# Results for crystals that contain indium: formation energy, mean nearest-neighbour distance and maximum zone-centre phonon frequency without LO shift

The table covers 20 crystals that contain indium. Their formation energy, mean nearest-neighbour distance and maximum zone-centre phonon frequency without LO shift were obtained from calculations with PET-MAD-S 1.6 in UPET 0.3.1. The mean atomic mass follows directly from the composition and is not a calculated quantity.

\begin{tabular}{lrrrrr}
\hline
crystal & structure & mean atomic mass (u) & formation energy (eV/atom) & mean nearest-neighbour distance (Å) & max. phonon at Γ, no LO shift (cm⁻¹) \\
\hline
In5Sn7 & I4mm & 117 & 0.144 & 2.9974 & 149 \\
InAg2Sn & P-6m2 & 112 & 0.083 & 2.9613 & 138 \\
ScInSn & half-Heusler & 93 & -0.009 & 2.9489 & 168 \\
LiIn2Cu & F-43m & 75 & -0.036 & 2.8775 & 257 \\
In3AsP2 & I4/mmm & 80 & -0.106 & 2.7396 & 246 \\
YInPt2Sb & P4/nmm & 143 & -0.741 & 2.7365 & 201 \\
InCu2Au & P-3m1 & 110 & 0.117 & 2.6728 & 212 \\
In5Sb3P2 & R3m & 100 & -0.236 & 2.6628 & 311 \\
AlGaIn2Bi2As2 & Pmm2 & 112 & -0.190 & 2.6156 & 307 \\
Ga2In3As2P3 & Imm2 & 73 & -0.396 & 2.4564 & 345 \\
InBSb2 & P3m1 & 92 & 0.343 & 2.4279 & 540 \\
Ga2InAsP2 & Imm2 & 65 & -0.428 & 2.4234 & 349 \\
In4AsP2N & R3m & 76 & -0.167 & 2.4194 & 518 \\
YSc2In2N5 & Imm2 & 48 & -1.236 & 2.2876 & 621 \\
Sc2In2P3F3 & C2 & 47 & -1.900 & 2.2675 & 443 \\
YSc2InN4 & P4mm & 44 & -1.558 & 2.2309 & 608 \\
Sc2Ga2InN5 & R-3m & 41 & -0.934 & 2.1859 & 688 \\
In2B2AsP3 & Pmm2 & 52 & -0.010 & 2.1827 & 648 \\
Sc3AlInN5 & I4mm & 35 & -1.529 & 2.1277 & 782 \\
InCuNF & P3m1 & 53 & -0.609 & 2.0130 & 573 \\
\hline
\end{tabular}

Where the mean atomic mass is higher, the formation energy is usually higher too. The trend does not hold for YInPt2Sb compared with In2B2AsP3. With a mean atomic mass of 143 u against 52 u, YInPt2Sb still has the lower formation energy, -0.741 eV/atom against -0.010 eV/atom. Of all entries, the formation energy is highest for InBSb2, at 0.343 eV/atom, and lowest for Sc2In2P3F3, at -1.900 eV/atom.